Computed values for crystals of space group Aem2: band gaps

For 10 crystals of space group Aem2 I ran r2SCAN calculations in VASP. The table shows the resulting band gaps. The crystal structures come from a prior PBEsol relaxation. The mean atomic mass in the table is taken from the formula and is not a calculation result.

| crystal | band gap (eV) | mean atomic mass (u) |
|---|---|---|
| ZnGa2S4 | 2.5 | 48 |
| CaIn2Se4 | 1.9 | 84 |
| ZnIn2Se4 | 1.4 | 87 |
| GaInHgTe4 | 0.6 | 128 |
| Ag2SiPbS4 | 0.5 | 72 |
| CdGeAs2 | 0.0 | 84 |
| Ag2GePbS4 | 0.0 | 78 |
| MgGePb2N4 | 0.0 | 71 |
| Hg4Te2SeS | 0.0 | 146 |
| InCuO | 0.0 | 65 |

The 3 crystals that contain germanium have a mean band gap of 0.0 eV, the others one of 1.0 eV. In this set, the band gap and the mean atomic mass don't seem to be connected in any obvious way.